Comparison of crystals of space group P-3m1 by band gap and mean nearest-neighbour distance

The 8 crystals of space group P-3m1 in the table were treated with vdW-DF in SIESTA, and their band gap and mean nearest-neighbour distance are given as calculated. The mean atomic mass requires no calculation, since the formula alone fixes it.

| crystal | mean atomic mass (u) | band gap (eV) | mean nearest-neighbour distance (Å) |
|---|---|---|---|
| AlBN2 | 16 | 2.081 | 1.673 |
| Ti2CN4 | 23 | 0.913 | 1.675 |
| Hf2CN4 | 61 | 2.451 | 1.746 |
| Zr2CN4 | 36 | 1.971 | 1.759 |
| Fe2Ge2O5 | 37 | 0.000 | 2.083 |
| IrRu | 147 | 0.000 | 2.686 |
| CdGe2Br6 | 82 | 2.438 | 2.889 |
| HgGe2Br6 | 92 | 2.109 | 2.896 |

Crystals with a larger mean nearest-neighbour distance tend to have a higher mean atomic mass as well. Zr2CN4 is an exception: its mean nearest-neighbour distance is larger than that of Hf2CN4 (1.759 Å against 1.746 Å), yet its mean atomic mass is lower (36 u against 61 u).

Moving down the group gives no uniform change in mean nearest-neighbour distance: Ti2CN4 1.675 Å, Zr2CN4 1.759 Å, Hf2CN4 1.746 Å. No crystal in the table exceeds HgGe2Br6 in mean nearest-neighbour distance, at 2.896 Å, and none falls below AlBN2, at 1.673 Å.